Calculated change in volume per atom, density of states near the Fermi level and distance to the site's neighbours for 9 point defects in crystals that contain tin are given in the table. The calculations used PBE+D3(BJ) as implemented in CP2K.

```json
[
  {"crystal": "Ge3Sn", "crystal structure": "P3m1", "defect": "Bi-doped, cell of 36 atoms", "change in volume (%)": 2.279, "DOS within 0.4 eV of the Fermi level (states/eV per atom)": 0.2, "mean distance to neighbours (Å)": 2.835},
  {"crystal": "Au3Sn2Sb4", "crystal structure": "P-3m1", "defect": "25% Ga", "change in volume (%)": -4.345, "DOS within 0.4 eV of the Fermi level (states/eV per atom)": 0.4, "mean distance to neighbours (Å)": 2.824},
  {"crystal": "SiSn9", "crystal structure": "R3m", "defect": "11.1% Al", "change in volume (%)": -3.945, "DOS within 0.4 eV of the Fermi level (states/eV per atom)": 0.3, "mean distance to neighbours (Å)": 2.659},
  {"crystal": "CdSn5O6", "crystal structure": "Pm", "defect": "16.7% N", "change in volume (%)": -1.822, "DOS within 0.4 eV of the Fermi level (states/eV per atom)": 0.2, "mean distance to neighbours (Å)": 2.227},
  {"crystal": "Ge2Sn", "crystal structure": "P-3m1", "defect": "P-doped, cell of 24 atoms", "change in volume (%)": -0.205, "DOS within 0.4 eV of the Fermi level (states/eV per atom)": 0.1, "mean distance to neighbours (Å)": 2.507},
  {"crystal": "SnP", "crystal structure": "P-3m1", "defect": "Bi-doped, cell of 36 atoms", "change in volume (%)": 0.774, "DOS within 0.4 eV of the Fermi level (states/eV per atom)": 0.2, "mean distance to neighbours (Å)": 2.753},
  {"crystal": "GeSn", "crystal structure": "R-3m", "defect": "7.14% P", "change in volume (%)": 0.155, "DOS within 0.4 eV of the Fermi level (states/eV per atom)": 0.1, "mean distance to neighbours (Å)": 2.588},
  {"crystal": "SiSn2Pb", "crystal structure": "Pmm2", "defect": "25% In", "change in volume (%)": -1.968, "DOS within 0.4 eV of the Fermi level (states/eV per atom)": 0.2, "mean distance to neighbours (Å)": 2.731},
  {"crystal": "Si2Ge2Sn", "crystal structure": "R3m", "defect": "25% Ga", "change in volume (%)": -0.302, "DOS within 0.4 eV of the Fermi level (states/eV per atom)": 0.2, "mean distance to neighbours (Å)": 2.482}
]
```

The largest change in volume per atom in the table belongs to Bi-doped Ge3Sn (2.279 %), and the smallest to Au3Sn2Sb4 with 25% Ga (-4.345 %). There is a general tendency for the change in volume per atom to be smaller in crystals whose density of states near the Fermi level is higher, with some departures. Compare Bi-doped Ge3Sn with P-doped Ge2Sn. The density of states near the Fermi level is 0.2 states/eV per atom for Bi-doped Ge3Sn and 0.1 states/eV per atom for P-doped Ge2Sn, so it is higher for Bi-doped Ge3Sn, yet the change in volume per atom of Bi-doped Ge3Sn, 2.279 %, is larger than the -0.205 % of P-doped Ge2Sn. The 4 crystals that contain germanium have a mean change in volume per atom of 0.482 %, against -2.261 % for the others.